# Crystals of space group I-4m2 that contain nitrogen compared by lattice parameter a and density

Using CP2K 2026.2 with PBE+D3(BJ), we calculated the lattice parameter a and density of 8 crystals of space group I-4m2 that contain nitrogen. Here are the numbers. The mean atomic mass needs no calculation of this kind, since the formula fixes it.

| crystal | a (Å) | density (g/cm³) | mean atomic mass (u) |
|---|---|---|---|
| Al3As2N | 3.74 | 3.827 | 40.8 |
| Al2GaN3 | 3.13 | 4.238 | 27.6 |
| Ga3As2N | 3.78 | 5.501 | 62.2 |
| In3As2N | 4.09 | 5.887 | 84.7 |
| Ga2InB2N5 | 2.94 | 5.900 | 34.6 |
| Ga2InAsN2 | 3.60 | 5.974 | 59.5 |
| Ga2InN3 | 3.31 | 6.308 | 49.4 |
| GaIn2N3 | 3.43 | 6.553 | 56.9 |

Looking at the lattice parameter a, In3As2N comes out on top with 4.09 Å, and Ga2InB2N5 comes last with 2.94 Å. As a rule of thumb for this table, the higher the mean atomic mass, the larger the lattice parameter a, although the trend is not strict. For GaIn2N3 against Al3As2N it works the other way: the higher mean atomic mass belongs to GaIn2N3 (56.9 u against 40.8 u), but the lattice parameter a of GaIn2N3 is smaller (3.43 Å against 3.74 Å).